### Calculated mean nearest-neighbour distance, density of states near the Fermi level and work function for films with (110) faces

The table below lists the mean nearest-neighbour distance, density of states near the Fermi level and work function of 10 films with (110) faces, calculated with r2SCAN in the unnamed plane-wave code.

| crystal | crystal structure | film | mean nearest-neighbour distance (Å) | DOS within 0.2 eV of the Fermi level (states/eV per atom) | work function (eV) |
|---|---|---|---|---|---|
| ZrC(110) | rock salt | 9.9 Å | 2.23 | 0.238 | 3.1 |
| LaIrP(110) | I4_1md | 5.8 Å | 2.51 | 0.413 | 3.1 |
| ZrHfC2(110) | P4/mmm | 7.0 Å | 2.27 | 0.152 | 3.7 |
| Hf4MnCuPt2(110) | – | 9 Å, Mn at the surface | 2.64 | 0.709 | 3.9 |
| SrCu2Sb2(110) | P4/nmm | 4.5 Å | 2.67 | 0.374 | 3.9 |
| Hf4ZnAu(110) | – | 9 Å, Zn at the surface | 2.86 | 1.152 | 4.1 |
| MnAl2Ni(110) | P4/mmm | 4.0 Å | 2.49 | 0.528 | 4.6 |
| Ta5CoMo4(110) | P4/mmm | 6.8 Å | 2.69 | 0.896 | 4.8 |
| Al5Ni2PtRu2(110) | P4/mmm | 6.4 Å | 2.49 | 0.413 | 4.8 |
| MoB4(110) | Immm | 12.6 Å | 1.84 | 0.201 | 5.1 |

At the top of the range for density of states near the Fermi level was Hf4ZnAu(110) with 1.152 states/eV per atom. At the bottom was ZrHfC2(110) with 0.152 states/eV per atom. There was a general trend in the table for the mean nearest-neighbour distance to be larger when the density of states near the Fermi level was higher. The trend did not hold for MnAl2Ni(110) and SrCu2Sb2(110): MnAl2Ni(110) had the higher density of states near the Fermi level (0.528 states/eV per atom, against 0.374 states/eV per atom for SrCu2Sb2(110)), but its mean nearest-neighbour distance, 2.49 Å, was smaller than that of SrCu2Sb2(110), 2.67 Å.